## Overview of elastic constant C13, volume per atom and minimum optical phonon frequency for crystals that contain gold

Here we collect 12 crystals that contain gold and their elastic constant C13, volume per atom and minimum optical phonon frequency. Every value was calculated with PET-OMat-S, using UPET.

| crystal | C13 (GPa) | volume per atom (Å³) | min. optical phonon at Γ (cm⁻¹) |
|---|---|---|---|
| Ti2AuPt (P4/mmm) | 123.7 | 16.22 | 69.8 |
| Mn2NiAuAs2 (R3m) | 82.7 | 17.41 | 46.5 |
| Ag2Au3Pd4Sn3 (P-3m1) | 84.1 | 18.11 | 23.2 |
| Au3Pd3Sn2 (R-3m) | 81.7 | 18.15 | 26.9 |
| CdAg2Au (P3m1) | 69.7 | 18.69 | 41.6 |
| Ag2AuSn (P-6m2) | 51.2 | 19.97 | 36.1 |
| AuPd5Sn6 (P-3m1) | 87.1 | 21.17 | 40.1 |
| In3Au2Sb (R3m) | 43.9 | 25.43 | 22.1 |
| In2Au2Bi (P3m1) | 43.4 | 25.83 | 15.1 |
| AuIrTe2 (R-3m) | 56.5 | 27.86 | 56.4 |
| InAuSb2 (P3m1) | 36.1 | 33.07 | 41.1 |
| K5AuSb2 (R-3m) | 4.2 | 37.99 | 36.0 |

K5AuSb2 comes out with the largest volume per atom, at 37.99 Å³, while Ti2AuPt has the smallest volume per atom, at 16.22 Å³. There is a rough trend that the volume per atom is smaller where the elastic constant C13 is higher. AuPd5Sn6 and Au3Pd3Sn2 do not follow this. The elastic constant C13 of AuPd5Sn6 is higher (87.1 GPa versus 81.7 GPa), but its volume per atom of 21.17 Å³ is larger than the 18.15 Å³ of Au3Pd3Sn2. The 3 crystals that contain antimony have a mean volume per atom of 32.16 Å³, the others one of 20.38 Å³.